Comparing electron affinity, ionisation energy and minimum direct gap across films that contain tellurium

The table lists 13 films that contain tellurium together with their electron affinity, ionisation energy and minimum direct gap. All values were calculated with LAK in VASP 6.6.1. Before these calculations, each structure had been relaxed with PBE.

\begin{tabular}{lrrrrr}
\hline
crystal & crystal structure & film & electron affinity (eV) & ionisation energy (eV) & minimum direct gap (eV) \\
\hline
MgTe2(111) & Pa-3 & 12.3 Å & 4.798 & 5.800 & 1.0 \\
HgTe(110) & zinc blende & 14.1 Å & 4.606 & 5.021 & 0.4 \\
HfSiTe4(110) & Cmc2\_1 & 11.4 Å & 4.146 & 4.817 & 0.7 \\
Cd3TeSeS(100) & Imm2 & 8.9 Å & 4.085 & 5.670 & 1.6 \\
CdHgTeS(11-20) & – & 8 Å, Te at the surface & 3.945 & 4.994 & 1.0 \\
SnPbTeSe(11-20) & R3m & 6.7 Å & 3.930 & 4.476 & 0.7 \\
MgCd4TeS4(100) & I-4m2 & 8.6 Å & 3.921 & 5.471 & 1.5 \\
Ge3TeSeS(010) & Cm & 4.0 Å & 3.877 & 5.152 & 1.4 \\
Zn3Cd2TeSe4(100) & Imm2 & 8.5 Å & 3.832 & 5.821 & 2.0 \\
CdTe(110) & zinc blende & 9.4 Å & 3.725 & 5.541 & 1.8 \\
Pb2TeSe(11-20) & R-3m & 9.0 Å & 3.576 & 4.950 & 1.4 \\
YTeF(100) & P4/nmm & 12.2 Å & 3.472 & 4.809 & 1.3 \\
MgCdTe2(11-20) & R3m & 9.3 Å & 3.417 & 5.822 & 2.4 \\
\hline
\end{tabular}

- Of all the crystals here, MgCdTe2(11-20) has the largest minimum direct gap, with 2.4 eV. The smallest minimum direct gap is found for HgTe(110), with 0.4 eV.
- Sorting the rows by ionisation energy reveals a pattern. Crystals whose ionisation energy is higher tend to have a minimum direct gap that is larger, though not in every case.
- Not every pair fits. Compare HgTe(110) (ionisation energy 5.021 eV, minimum direct gap 0.4 eV) with YTeF(100) (ionisation energy 4.809 eV, minimum direct gap 1.3 eV). The ionisation energy is higher for HgTe(110), and yet the minimum direct gap is smaller.
- MgTe2(111) and MgCd4TeS4(100) also go against the tendency. With 5.800 eV, the ionisation energy of MgTe2(111) is higher than the 5.471 eV of MgCd4TeS4(100). Its minimum direct gap, however, is smaller, at 1.0 eV compared with 1.5 eV.
- A useful pair is MgTe2(111) and MgCdTe2(11-20). Their ionisation energy is almost equal (5.800 eV and 5.822 eV), but the minimum direct gap is 1.0 eV for MgTe2(111) and 2.4 eV for MgCdTe2(11-20).